Below are the Fermi velocity, degree of spin polarisation near the Fermi level and net spin moment per atom of 6 crystals of space group P6_3/mmc, obtained from PBEsol calculations in Quantum ESPRESSO 7.5. The column of mean atomic mass is fixed by the composition and does not depend on the calculations.

```json
[
  {"crystal": "NiO", "mean atomic mass (u)": 37.35, "mean Fermi velocity (×10⁵ m/s)": 3.1, "degree of spin polarisation (%)": 16.7, "net moment per atom (μB)": 0.17},
  {"crystal": "MnSi", "mean atomic mass (u)": 41.51, "mean Fermi velocity (×10⁵ m/s)": 3.2, "degree of spin polarisation (%)": 23.7, "net moment per atom (μB)": 1.08},
  {"crystal": "CrP", "mean atomic mass (u)": 41.48, "mean Fermi velocity (×10⁵ m/s)": 2.1, "degree of spin polarisation (%)": 42.1, "net moment per atom (μB)": 0.59},
  {"crystal": "FeSi", "mean atomic mass (u)": 41.97, "mean Fermi velocity (×10⁵ m/s)": 2.8, "degree of spin polarisation (%)": 53.1, "net moment per atom (μB)": 0.69},
  {"crystal": "CrGe", "mean atomic mass (u)": 62.31, "mean Fermi velocity (×10⁵ m/s)": 2.2, "degree of spin polarisation (%)": 58.6, "net moment per atom (μB)": 0.99},
  {"crystal": "Co", "mean atomic mass (u)": 58.93, "mean Fermi velocity (×10⁵ m/s)": 3.4, "degree of spin polarisation (%)": 64.9, "net moment per atom (μB)": 1.61}
]
```

- Ordered by mean atomic mass, the crystals fall roughly into the same order of net spin moment per atom.
- One departure from this trend concerns FeSi and MnSi. Although the mean atomic mass of FeSi is higher (41.97 u versus 41.51 u), its net spin moment per atom is smaller (0.69 μB versus 1.08 μB).
- At the top of the net spin moment per atom scale stands Co with 1.61 μB, at the bottom NiO with 0.17 μB.